## Shear modulus, entropy at 298 K, longitudinal speed of sound and density of crystals with the half-Heusler structure

Each of the 9 crystals with the half-Heusler structure below appears with its shear modulus, entropy at 298 K, longitudinal speed of sound and density. The values come from calculations with PBEsol in VASP.

| crystal | shear modulus (GPa) | entropy at 298 K (J/(K·mol of atoms)) | longitudinal speed of sound (km/s) | density (g/cm³) |
|---|---|---|---|---|
| LuPtSb | 55 | 40.2 | 3.946 | 12.2 |
| ZrPtGe | 65 | 33.2 | 4.877 | 10.3 |
| YPdBi | 42 | 40.5 | 3.946 | 9.2 |
| InNiSn | 43 | 38.3 | 4.251 | 8.4 |
| ScAuSi | 50 | 30.4 | 4.864 | 7.8 |
| ScPdSb | 51 | 33.6 | 4.972 | 7.3 |
| YNiSb | 62 | 34.0 | 5.031 | 7.3 |
| LiMgP | 43 | 21.6 | 7.659 | 1.9 |
| NaLiS | 14 | 27.6 | 5.467 | 1.8 |

YPdBi has the highest entropy at 298 K in the table, 40.5 J/(K·mol of atoms), and LiMgP the lowest, 21.6 J/(K·mol of atoms). The table shows a tendency for the longitudinal speed of sound to decrease as the entropy at 298 K increases. One exception involves YNiSb and ScAuSi. Although YNiSb has the higher entropy at 298 K, with 34.0 J/(K·mol of atoms) against 30.4 J/(K·mol of atoms), its longitudinal speed of sound of 5.031 km/s is higher than that of ScAuSi, 4.864 km/s.